Density and mean nearest-neighbour distance of crystals that contain nitrogen

Calculations with PBEsol, run in VASP, provide the density and mean nearest-neighbour distance of the 10 crystals that contain nitrogen in the table below.

| crystal | density (g/cm³) | mean nearest-neighbour distance (Å) |
|---|---|---|
| Ba3SrBr2N2 (Pm) | 5.3 | 2.85 |
| Zr4Al2CN (P-3m1) | 5.6 | 2.44 |
| GaIn4Sb3N2 (Imm2) | 6.4 | 2.30 |
| Nb4SbAsN2 (Pc) | 8.1 | 2.24 |
| Nb3WC2N2 (Pm) | 10.0 | 2.19 |
| Ga3InAs2N2 (Fmm2) | 6.0 | 2.14 |
| HfW7N8 (Cmmm) | 15.9 | 2.10 |
| HfTi3N2 (Pmn2_1) | 7.6 | 2.09 |
| Ga3B3As5N (P31m) | 5.5 | 1.97 |
| B7SbN6 (I-4m2) | 4.5 | 1.64 |

In this table, the density and the mean nearest-neighbour distance show no clear relation. The smallest mean nearest-neighbour distance belongs to B7SbN6 (1.64 Å), the largest mean nearest-neighbour distance to Ba3SrBr2N2 (2.85 Å).